Table of maximum atomic spin moment and gap between filled and empty levels for point defects in crystals that contain oxygen

Table below has 8 point defects in crystals that contain oxygen. Columns: maximum atomic spin moment and gap between filled and empty levels. All values calculated with DD-r2SCANH in the unnamed plane-wave code. Crystal structures: relaxed with HSE06 first. The values here were calculated on those.

| crystal | crystal structure | defect | max. spin moment of an atom (μB) | gap between filled and empty levels (eV) |
|---|---|---|---|---|
| ZrSiO4 | I4_1/amd | Bi-doped, cell of 48 atoms | 0.18 | 2.686 |
| Al2O3 | Pbcn | Hg-doped, cell of 40 atoms | 0.28 | 2.765 |
| Ga2O3 | C2/m | Cu-doped, cell of 30 atoms | 1.14 | 3.157 |
| HfSiO4 | I4_1/amd | Ir-doped, cell of 48 atoms | 0.61 | 3.434 |
| La2MgHfO6 | P2_1/c | N-doped, cell of 40 atoms | 0.73 | 3.493 |
| ZrO2 | Pca2_1 | V-doped, cell of 48 atoms | 0.84 | 3.944 |
| MgVO3 | Cmcm | N-doped, cell of 40 atoms | 0.80 | 4.865 |
| GeO2 | P3_121 | Mn-doped, cell of 27 atoms | 2.62 | 5.220 |

The gap between filled and empty levels of Mn-doped GeO2 is the largest here, 5.220 eV. That of Bi-doped ZrSiO4 is the smallest, 2.686 eV. Sorting by maximum atomic spin moment roughly sorts by gap between filled and empty levels too. A larger maximum atomic spin moment mostly goes with a larger gap between filled and empty levels. Compare Cu-doped Ga2O3 and N-doped La2MgHfO6. Cu-doped Ga2O3 has the larger maximum atomic spin moment, 1.14 μB against 0.73 μB. But its gap between filled and empty levels is smaller, 3.157 eV against 3.493 eV.